## Point defects in crystals that contain oxygen: defect formation energy, outward shift of the neighbours and maximum shift of a host atom

The table lists the defect formation energy, outward shift of the neighbours and maximum shift of a host atom of 10 point defects in crystals that contain oxygen, calculated with MACE-MPA-0 in MACE.

```
crystal    crystal structure                                                                 defect  defect formation energy (eV)  mean outward shift of neighbours (Å)  max. shift of a host atom (Å)
Sc2SnPbO6                 R3                             Sc vacancy (site 2 of 2), cell of 29 atoms                         9.279                                 0.244                          0.681
HfSnO4                  Cmmm  Sn vacancy, +1.6% biaxial strain in the (100) plane, cell of 23 atoms                        11.016                                 0.225                          0.277
Cd2SnO4                 Pbam                                    Cd-on-Sn antisite, cell of 28 atoms                         4.605                                 0.138                          0.159
ScInCu2O4              P-3m1                                    In-on-Sc antisite, cell of 32 atoms                         5.304                                 0.062                          0.062
SiGeSn2O8               Cmm2                              O vacancy (site 2 of 4), cell of 23 atoms                         4.165                                 0.057                          0.503
Al3GaO6                   R3                      Ga-on-Al antisite (site 2 of 3), cell of 40 atoms                         3.040                                 0.053                          0.067
La2SeO2                P-3m1                                           Se vacancy, cell of 29 atoms                         4.473                                 0.053                          0.057
GaInCu2O4              P-3m1                    O vacancy (next to 1 Cu and 3 Ga), cell of 31 atoms                         4.426                                -0.044                          0.573
SnSiO4                  Cmmm                                    Si-on-Sn antisite, cell of 24 atoms                        -2.430                                -0.172                          0.246
InCu3O2                 R-3m                                           In vacancy, cell of 23 atoms                         0.385                                -0.358                          0.358
```

Across the table the defect formation energy ranges from -2.430 eV for the Si-on-Sn antisite in SnSiO4 to 11.016 eV for the Sn vacancy in HfSnO4. The outward shift of the neighbours and the defect formation energy tend to rise together: where the outward shift of the neighbours is larger, the defect formation energy is usually higher. An exception appears with the O vacancy in SiGeSn2O8, whose outward shift of the neighbours of 0.057 Å exceeds that of the Se vacancy in La2SeO2 (0.053 Å). Its defect formation energy, 4.165 eV, is nevertheless lower than that of the Se vacancy in La2SeO2, 4.473 eV.

Energies of the neutral defects here are computed for atoms taken from or given to the pure elements.